For 9 films with (100) faces, the band gap and electron affinity were computed at the PBEsol level with Quantum ESPRESSO 7.5. The results are collected in the table.

| crystal | crystal structure | film | band gap (eV) | electron affinity (eV) |
|---|---|---|---|---|
| CsRbSe(100) | P4/nmm | 8.6 Å | 1.491 | 1.79 |
| Al4InAs2P3(100) | Imm2 | 4.0 Å | 1.753 | 3.81 |
| Al2BP3(100) | I-4m2 | 7.2 Å | 0.162 | 4.94 |
| In2O3(100) | Pbcn | 8.0 Å | 1.208 | 4.61 |
| BaHfTe3(100) | Pnma | 4.0 Å | 0.303 | 4.34 |
| CsSrBr3(100) | Pnma | 12.6 Å | 4.105 | 2.55 |
| MgZn3S4(100) | Pmn2_1 | 7.7 Å | 2.814 | 3.40 |
| BaSrH2Cl2(100) | – | 9 Å, Sr at the surface | 3.856 | 1.69 |
| CsCrCl3(100) | C2/m | 18.6 Å | 0.171 | 2.92 |

The electron affinity is mostly smaller where the band gap is larger. This tendency is not followed by Al4InAs2P3(100) and CsCrCl3(100). Although Al4InAs2P3(100) has the larger band gap (1.753 eV against 0.171 eV), its electron affinity is larger (3.81 eV against 2.92 eV). Also inconsistent with the tendency are the values for MgZn3S4(100) and CsRbSe(100). The electron affinity of MgZn3S4(100) is larger (3.40 eV against 1.79 eV), even though MgZn3S4(100) has the larger band gap (2.814 eV against 1.491 eV). The largest band gap in the table is found for CsSrBr3(100) (4.105 eV), the smallest for Al2BP3(100) (0.162 eV).